# Worked example: volume per atom and Fermi velocity of crystals of space group R-3m

Using SIESTA at the vdW-DF-cx level, we computed the volume per atom and Fermi velocity of 10 crystals of space group R-3m. The table collects these results. Unlike the other values, the mean atomic mass needs no calculation beyond the formula.

```
crystal,volume per atom (Å³),mean Fermi velocity (×10⁵ m/s),mean atomic mass (u)
CoPdO2,10.2,4.3,49.34
ZnNi,11.8,4.2,62.04
LiCu,12.4,9.1,35.24
CuAg,14.5,12.7,85.71
RuMo,14.5,5.6,98.51
AuPd,16.0,5.3,151.69
LiAg,15.9,10.3,57.41
PdRhO2,12.0,4.8,60.33
NbW,17.1,4.9,138.37
PtTe,23.0,7.5,161.34
```

The volume per atom is largest for PtTe, at 23.0 Å³, and smallest for CoPdO2, at 10.2 Å³. Compare the mean atomic mass with the volume per atom: where one is higher, the other is usually larger too. The tendency does not hold for ZnNi and LiCu. The mean atomic mass of ZnNi is higher, 62.04 u against 35.24 u, but its volume per atom, 11.8 Å³, is smaller than that of LiCu, 12.4 Å³.